# Calculated ionisation energy, electron affinity and minimum direct gap of films with (001) faces

The table below lists the ionisation energy, electron affinity and minimum direct gap of 13 films with (001) faces, which we calculate with r2SCAN+D3(BJ)-ATM in the unnamed code.

```
crystal            crystal structure                     film  ionisation energy (eV)  electron affinity (eV)  minimum direct gap (eV)
YSc2N3(001)                     Cmcm                   11.7 Å                     3.4                     2.9                    0.502
ScN(001)                   rock salt                   20.3 Å                     3.7                     3.4                    0.289
Mg4Zn3O7(001)                   C2/m                   13.4 Å                     5.5                     3.3                    2.911
ZrSiO4(001)                        –   13 Å, O at the surface                     7.7                     3.2                    4.674
Zr5Si5Se4O16(001)                  –  13 Å, Se at the surface                     5.0                     4.3                    1.005
ThGeO4(001)                   I4_1/a                   11.5 Å                     7.0                     2.5                    4.536
Li2TiF6(001)                P4_2/mnm                    9.1 Å                     8.9                     3.7                    5.249
LaScO3(001)                     Pnma                    8.5 Å                     5.9                     1.9                    4.110
LaBiO4(001)                     C2/c                    8.3 Å                     5.9                     4.7                    1.259
CaSO4(001)                      Cmcm                   10.5 Å                     7.5                     1.1                    6.959
Zr5Si5S4O16(001)                   –   13 Å, S at the surface                     6.2                     4.5                    1.983
ScVO4(001)                    I4_1/a                   10.6 Å                     8.1                     5.3                    2.781
SiGeN2O(001)                    P2_1                    9.6 Å                     6.7                     3.5                    3.438
```

The minimum direct gap ranges from 0.289 eV for ScN(001) to 6.959 eV for CaSO4(001). The table shows a general tendency for the minimum direct gap to increase along with the ionisation energy, although not in every case. ScVO4(001) and ThGeO4(001) go against this tendency: ScVO4(001) has the higher ionisation energy (8.1 eV against 7.0 eV), yet its minimum direct gap is smaller (2.781 eV against 4.536 eV).